Table of formation energy, minimum direct gap, volume per atom and density: crystals that contain arsenic

Listed below are formation energy, minimum direct gap, volume per atom and density of 16 crystals that contain arsenic. All values were calculated with r2SCAN+D3(BJ) using GPAW.

| crystal | formation energy (eV/atom) | minimum direct gap (eV) | volume per atom (Å³) | density (g/cm³) |
|---|---|---|---|---|
| B4AsN3 (P-6m2) | 0.1815 | 0.223 | 11.4 | 2.922 |
| WAsBr (P6_3mc) | -0.1091 | 1.155 | 20.8 | 8.999 |
| As2S3 (P2_1/c) | -0.2378 | 2.351 | 23.4 | 3.497 |
| Al4Sb3As (P3m1) | -0.2912 | 0.768 | 27.3 | 4.161 |
| Al3Sb2As (P3m1) | -0.3209 | 0.928 | 26.8 | 4.122 |
| Ga3SbAs2 (I-4m2) | -0.3407 | 0.594 | 24.4 | 5.454 |
| In3AsP2 (P3m1) | -0.3682 | 0.697 | 26.2 | 5.091 |
| Al3BAs2P2 (P3m1) | -0.4017 | 0.979 | 19.3 | 3.268 |
| Al3SbAs2 (I-4m2) | -0.4516 | 1.666 | 24.6 | 3.960 |
| Ga3As2P (I-4m2) | -0.4574 | 1.469 | 21.8 | 4.954 |
| Ga2AsP (R3m) | -0.4656 | 1.534 | 21.4 | 4.758 |
| Al2GaAs2P (I-4m2) | -0.5859 | 1.860 | 21.8 | 3.862 |
| AlAs (wurtzite) | -0.5991 | 2.332 | 22.6 | 3.736 |
| AlAs (zinc blende) | -0.6060 | 2.733 | 22.6 | 3.736 |
| Al3As2P (P3m1) | -0.6413 | 2.791 | 21.8 | 3.316 |
| Al2AsP (R3m) | -0.6622 | 2.623 | 21.5 | 3.094 |

- Minimum direct gap ranges from 0.223 eV for B4AsN3 to 2.791 eV for Al3As2P.
- Broadly, minimum direct gap falls as formation energy rises.
- The tendency fails for As2S3 and Al3BAs2P2: formation energy -0.2378 eV/atom against -0.4017 eV/atom, minimum direct gap 2.351 eV against 0.979 eV. The crystal with the higher formation energy, As2S3, has the larger minimum direct gap.
- Split by whether they contain antimony, the crystals give mean minimum direct gaps of 0.989 eV for the 4 that do and 1.729 eV for the others.